The volume per atom and density of 8 crystals that contain silicon are shown below. They were computed with GPAW at the PBE level. The column for mean atomic mass is taken from the formula of each crystal. It is not a calculated result.

| crystal | structure | mean atomic mass (u) | volume per atom (Å³) | density (g/cm³) |
|---|---|---|---|---|
| CaLi2Si | P4/mmm | 21 | 21.003 | 1.622 |
| Ti3NiSi8 | Pm-3m | 36 | 16.705 | 3.537 |
| MgTi11Si8 | P4/m | 39 | 15.441 | 4.170 |
| TiTaSi3Ge | C2 | 64 | 14.904 | 7.162 |
| SiGe5 | P3m1 | 65 | 23.298 | 4.647 |
| Si4Ge6SnPb | C222 | 73 | 24.851 | 4.867 |
| NbSi2Ge4Pb | Pm | 81 | 22.253 | 6.033 |
| SiGeSn2 | Imm2 | 85 | 28.777 | 4.878 |

Crystals with a higher density mostly have a higher mean atomic mass as well. TiTaSi3Ge goes against this tendency when set beside Si4Ge6SnPb. Its density is higher (7.162 g/cm³ against 4.867 g/cm³). Its mean atomic mass is lower (64 u against 73 u).

The density of Si4Ge6SnPb is below that of TiTaSi3Ge, even though Si4Ge6SnPb has the heavier atoms. This follows from the volume per atom. For Si4Ge6SnPb it is 24.851 Å³, and for TiTaSi3Ge it is 14.904 Å³. The larger volume more than makes up for the higher mass. Of the crystals in the table, TiTaSi3Ge has the highest density, at 7.162 g/cm³. CaLi2Si has the lowest, at 1.622 g/cm³. The table holds 5 crystals that contain germanium. The mean density is 5.517 g/cm³ for these and 3.110 g/cm³ for the rest.